UPET calculations with PET-OMat-S give the lattice parameter a and lattice parameter b of the 14 crystals of space group P2_1 that contain antimony listed here.

```
crystal,a (Å),b (Å)
CrAlFeSb,4.920,4.9569
Mn2AlSb,4.959,5.0367
MnCrAlSb,4.989,5.0469
InCo2Sb,5.089,5.0891
Co2SbAsS2,5.717,5.7210
Fe2SbAsS2,5.898,5.8030
Co2SbAsSe2,5.901,5.9073
Al2GaSbN2,6.005,5.5950
Ni2Sb2PCl,6.085,5.9220
Pd2Sb2PCl,6.324,6.3050
Pd2Sb2PBr,6.357,6.3712
Pt2Sb2PCl,6.413,6.2488
Pd2Sb2PI,6.437,6.4748
Ru2Sb2TeS,6.484,6.4038
```

A larger lattice parameter a tends to go with a larger lattice parameter b. An exception is Al2GaSbN2: its lattice parameter a is larger than that of Fe2SbAsS2 (6.005 Å against 5.898 Å), yet its lattice parameter b is smaller (5.5950 Å against 5.8030 Å).